### Computed change in volume per atom and distance to the site's neighbours of selected point defects in crystals that contain antimony

For 15 point defects in crystals that contain antimony, the table reports the change in volume per atom and distance to the site's neighbours, computed at the PET-OMAD-S level in UPET 0.3.1.

```
crystal      crystal structure                                         defect  change in volume (%)  mean distance to neighbours (Å)
Ga2In2SbAs3               Amm2                                         25% Pb                   2.0                             2.78
GaSb               zinc blende                                       6.25% Sn                   1.4                             2.81
Y3Au3Sb4                 I-43d                                       16.7% Hg                   1.3                             2.95
AlInSbAs                   R3m                                         25% Se                   0.7                             2.81
AlGa5Sb6                  P3m1                     Te-doped, cell of 36 atoms                   0.4                             2.74
Sb4Te5Se                    P1                     Bi-doped, cell of 40 atoms                  -0.1                             3.03
Al2SbAs                    R3m                     Te-doped, cell of 28 atoms                  -0.1                             2.69
Al3SbAs2                  P3m1                     Te-doped, cell of 24 atoms                  -0.1                             2.69
Ga2BiSb                    R3m                                       14.3% Te                  -0.2                             2.74
In6SbAsP4                 C222                     Cd-doped, cell of 24 atoms                  -0.4                             2.61
LaPd2Sb2                P4/nmm                                       6.25% Ge                  -0.9                             2.49
MgAuSb                   I-4m2  25% Sn, −2% biaxial strain in the (001) plane                  -0.9                             2.75
PdSb2                     Pa-3                                       6.25% Ge                  -1.3                             2.63
In2AuSb3                  Imm2                     Si-doped, cell of 30 atoms                  -1.5                             2.60
GaInSb2                   P3m1                                         25% Se                  -1.7                             2.66
```

Within the table, the distance to the site's neighbours is largest for Bi-doped Sb4Te5Se, at 3.03 Å, and smallest for LaPd2Sb2 with 6.25% Ge, at 2.49 Å. In general, a larger distance to the site's neighbours is accompanied by a larger change in volume per atom, with some exceptions.

Bi-doped Sb4Te5Se and Ga2In2SbAs3 with 25% Pb run against the tendency: with a distance to the site's neighbours of 3.03 Å against 2.78 Å, Bi-doped Sb4Te5Se has the larger distance to the site's neighbours, whereas its change in volume per atom, -0.1 % against 2.0 %, is smaller. MgAuSb with 25% Sn and Te-doped Al2SbAs also do not follow the tendency. The distance to the site's neighbours of MgAuSb with 25% Sn is 2.75 Å and that of Te-doped Al2SbAs is 2.69 Å, so MgAuSb with 25% Sn has the larger distance to the site's neighbours. Its change in volume per atom, however, is -0.9 %, which is smaller than the -0.1 % of Te-doped Al2SbAs.